Here we report the distance to the site's neighbours and change in volume per atom for 10 germanium-doped crystals, all calculated with PET-OMat-S+D3(BJ) using UPET 0.3.1.

```
crystal      crystal structure                                                                defect  mean distance to neighbours (Å)  change in volume (%)
SbI3                       R-3  Ge-doped, −0.5% biaxial strain in the (0001) plane, cell of 32 atoms                             2.98                  -0.3
AgBiSCl2                  Cmcm                                            Ge-doped, cell of 30 atoms                             2.96                  -1.5
Al2In2Sb3As                 Pm                                            Ge-doped, cell of 32 atoms                             2.55                   0.1
In3AgP2Te2               P-4m2                                            Ge-doped, cell of 32 atoms                             2.54                  -0.8
Al3CuAs2Se2              P-4m2                                            Ge-doped, cell of 32 atoms                             2.51                   0.7
GaAlP2                     R3m  Ge-doped, +4.5% biaxial strain in the (0001) plane, cell of 28 atoms                             2.45                   0.5
SiO2                     I-42d                                            Ge-doped, cell of 24 atoms                             2.43                   4.2
InGaZnO4                   R3m                                            Ge-doped, cell of 28 atoms                             1.90                   0.9
GaAgO2                  Pna2_1                                            Ge-doped, cell of 32 atoms                             1.78                  -0.2
ZrHfSi2O8                  I-4                                            Ge-doped, cell of 24 atoms                             1.77                   1.7
```

In most cases, a crystal whose change in volume per atom is larger has a smaller distance to the site's neighbours. The tendency does not hold for Ge-doped Al3CuAs2Se2 and Ge-doped GaAgO2. Although Ge-doped Al3CuAs2Se2 has a larger change in volume per atom (0.7 %, against -0.2 % for Ge-doped GaAgO2), its distance to the site's neighbours of 2.51 Å is larger than the 1.78 Å of Ge-doped GaAgO2. The distance to the site's neighbours ranges from 1.77 Å for Ge-doped ZrHfSi2O8 to 2.98 Å for Ge-doped SbI3. For the 4 crystals that contain oxygen, the distance to the site's neighbours averages 1.97 Å, compared with 2.67 Å for the rest.